### Computed density of states near the Fermi level, layer spacing, mean nearest-neighbour distance and net spin moment per atom for sheets that contain chromium

You'll find 10 sheets that contain chromium listed below together with their density of states near the Fermi level, layer spacing, mean nearest-neighbour distance and net spin moment per atom, each calculated with rev-vdW-DF2 using VASP 6.6.1.

| crystal | form | DOS within 0.2 eV of the Fermi level (states/eV per atom) | layer spacing (Å) | mean nearest-neighbour distance (Å) | net moment per atom (μB) |
|---|---|---|---|---|---|
| TiCrTe4 | 2 layers | 0.41 | 6.66 | 2.7122 | 0.42 |
| CrTe2 | 2 layers | 0.62 | 6.11 | 2.6843 | 0.81 |
| CrCuTe2 | 3 layers | 0.62 | 6.07 | 2.6327 | 0.75 |
| CrTeSe | 3 layers | 0.54 | 6.18 | 2.5432 | 0.78 |
| TaCrSe4 | 2 layers | 0.38 | 6.25 | 2.5190 | 0.44 |
| NbCrSe4 | 2 layers | 0.43 | 6.14 | 2.5118 | 0.42 |
| CrPI | 3 layers | 0.61 | 6.15 | 2.5020 | 0.67 |
| NbCrSe2S2 | 2 layers | 0.44 | 5.98 | 2.4286 | 0.41 |
| CrSbS3 | 2 layers | 0.45 | 9.15 | 2.4123 | 0.60 |
| TiCrS4 | 2 layers | 0.34 | 5.63 | 2.3549 | 0.35 |

The table suggests that the density of states near the Fermi level tends to be higher in crystals whose net spin moment per atom is larger, at least as a rule. There are exceptions, such as TaCrSe4 compared with NbCrSe2S2. The net spin moment per atom is larger for TaCrSe4, at 0.44 μB rather than 0.41 μB, and yet the density of states near the Fermi level is lower, at 0.38 states/eV per atom rather than 0.44 states/eV per atom. Averaged over the 4 crystals that contain tellurium, the net spin moment per atom is 0.69 μB. For the others it is 0.48 μB.